## Formation energy and band gap for a set of crystals that contain potassium

Listed: formation energy and band gap of 14 crystals that contain potassium, computed with LDA in CP2K.

```
crystal    structure  formation energy (eV/atom)  band gap (eV)
KMg9Co2       P6/mmm                        0.20           0.00
KAg2SbTe4      I-42m                       -0.13           0.18
KIn9Ni2       P6/mmm                       -0.16           0.00
KTi2PC          P4mm                       -0.44           0.00
CsKCa2P2        Pmmm                       -0.61           0.00
KNaZrN2        P-4m2                       -0.70           1.67
CsKMgTe2       P-4m2                       -0.71           1.14
CsKSI3Br3        R3m                       -1.12           0.31
KAgBr2          Pmmn                       -1.26           1.85
KTl2AsO4       I-42m                       -1.30           0.20
K2Sn2O3         R-3m                       -1.57           0.78
KCdCO3F        P-6m2                       -1.91           1.83
KLaSn2O6       I-42m                       -2.32           1.78
RbKAlAgF6      F-43m                       -2.96           2.83
```

A tendency is seen: as the band gap rises, the formation energy mostly falls. Against this trend, the formation energy of KNaZrN2 (-0.70 eV/atom) is higher than that of KTl2AsO4 (-1.30 eV/atom), even though the band gap of KNaZrN2 (1.67 eV) is larger than that of KTl2AsO4 (0.20 eV). A mean band gap of 1.62 eV is found for the 3 crystals that contain silver, against 0.70 eV for the rest.

With LDA, calculated band gaps usually fall below measured values.